### Computed band gap and lattice parameter a of crystals with the wurtzite structure

For 10 crystals with the wurtzite structure, we calculated the band gap and lattice parameter a with PBEsol+U in VASP, and the results are collected below. No calculation is needed for the mean atomic mass, which is fixed by the chemical formula.

```
crystal  mean atomic mass (u)  band gap (eV)  a (Å)
HgS                    116.33           0.00  4.166
AuCl                   116.21           0.00  3.494
CdS                     72.23           1.08  4.133
AgCl                    71.66           1.04  4.198
CdO                     64.20           0.00  3.638
CuCl                    49.50           2.05  3.741
ZnO                     40.69           1.47  3.176
MgS                     28.18           3.32  4.025
LiCl                    21.20           5.83  3.889
MgO                     20.15           3.37  3.301
```

The series CuCl 2.05 eV, AgCl 1.04 eV, AuCl 0.00 eV changes a single element down a group, and the band gap falls with each step. Crystals with a larger band gap mostly show a lower mean atomic mass, with some exceptions. One exception is CdS against CdO: CdS has the larger band gap (1.08 eV against 0.00 eV), yet its mean atomic mass is higher, at 72.23 u compared with 64.20 u.